Elastic constant C33, density and Young's modulus for a set of crystals that contain aluminium

Here we look at 8 crystals that contain aluminium. Their elastic constant C33, density and Young's modulus were calculated in UPET 0.3.1 with PET-OMat-S, and the table below shows the results.

| crystal | structure | C33 (GPa) | density (g/cm³) | Young's modulus (GPa) |
|---|---|---|---|---|
| CsSrAl7Ge | P4mm | 77 | 3.4 | 38 |
| Y2AlCo2As | P4mm | 101 | 5.9 | 100 |
| AlGa6As4N3 | R3m | 182 | 5.1 | 100 |
| GaAlP2 | P3m1 | 173 | 3.2 | 118 |
| Al2CuRu3 | P-3m1 | 392 | 8.7 | 233 |
| YAlN2 | P-3m1 | 415 | 5.2 | 245 |
| La2CrAlO6 | R-3 | 309 | 6.4 | 247 |
| Hf3Al2W3C4 | P-3m1 | 325 | 12.0 | 296 |

If you plot the density against the Young's modulus, most points follow a rising trend, so a higher Young's modulus usually means a higher density. Not every pair follows the trend. Compare GaAlP2 and Y2AlCo2As: the Young's modulus is 118 GPa for GaAlP2 and 100 GPa for Y2AlCo2As, while the density is 3.2 g/cm³ and 5.9 g/cm³, so here the density is lower for the crystal whose Young's modulus is higher. Of all the crystals here, Hf3Al2W3C4 has the highest density (12.0 g/cm³), while GaAlP2 has the lowest (3.2 g/cm³). Whether all of these crystals can be made is not something these calculations reveal, and some exist only on paper.